Minimum direct gaps across a set of crystals of space group P3m1 that contain tellurium

The table below gives the minimum direct gaps of 10 crystals of space group P3m1 that contain tellurium, calculated with PBEsol in GPAW. The structures used here had already been relaxed with another method, PBE. The mean atomic mass in the table is not a calculated result. It follows directly from the chemical formula.

| crystal | mean atomic mass (u) | minimum direct gap (eV) |
|---|---|---|
| Mg3TeSeS | 51.92 | 1.2 |
| Mg2ZnTe2S | 66.88 | 0.5 |
| Zn4Te2SeS | 78.47 | 0.3 |
| MgCd3Te2S2 | 85.11 | 0.2 |
| MgZnTe2 | 86.22 | 1.1 |
| MgZn2CdTe4 | 97.23 | 0.9 |
| Zn2CdTe3 | 104.33 | 0.7 |
| Be2CdHgTe4 | 105.18 | 0.7 |
| MgCd2Te3 | 105.32 | 0.9 |
| GeSn2Te2Se | 107.37 | 0.4 |

For this set of crystals, minimum direct gap and mean atomic mass appear to be unrelated.